In this table you will find 9 point defects in crystals that contain fluorine. I computed their maximum atomic spin moment and gap between filled and empty levels with PBEsol, running VASP 6.6.1.

| crystal | crystal structure | defect | max. spin moment of an atom (μB) | gap between filled and empty levels (eV) |
|---|---|---|---|---|
| CaClF | P4/nmm | Rb-doped, cell of 24 atoms | 0.169 | 0.00 |
| K2PtF6 | P-3m1 | K vacancy, cell of 26 atoms | 0.172 | 0.00 |
| CsAs4F13 | I-4 | O-doped, cell of 36 atoms | 0.254 | 0.78 |
| PbClF | Pmmn | O-doped, −2% biaxial strain in the (100) plane, cell of 24 atoms | 0.298 | 0.00 |
| PbBrF | P4/nmm | Te-doped, cell of 24 atoms | 0.358 | 0.11 |
| TlPF6 | R-3m | Pb-doped, −1% biaxial strain in the (0001) plane, cell of 32 atoms | 0.367 | 0.38 |
| PbF2 | Immm | Ga-doped, +1.6% biaxial strain in the (110) plane, cell of 24 atoms | 0.416 | 0.61 |
| CaPbF4 | R-3m | In-doped, −1% biaxial strain in the (0001) plane, cell of 24 atoms | 0.473 | 0.21 |
| Cs2PtF6 | Fm-3m | F vacancy, cell of 35 atoms | 0.578 | 0.96 |

Broadly, I see maximum atomic spin moment and gap between filled and empty levels rising and falling together here, in the sense that a larger maximum atomic spin moment tends to come with a larger gap between filled and empty levels. I would point to In-doped CaPbF4 and O-doped CsAs4F13 as a case that goes against this. Although In-doped CaPbF4 has the larger maximum atomic spin moment (0.473 μB, compared with 0.254 μB), its gap between filled and empty levels (0.21 eV) is smaller than that of O-doped CsAs4F13 (0.78 eV).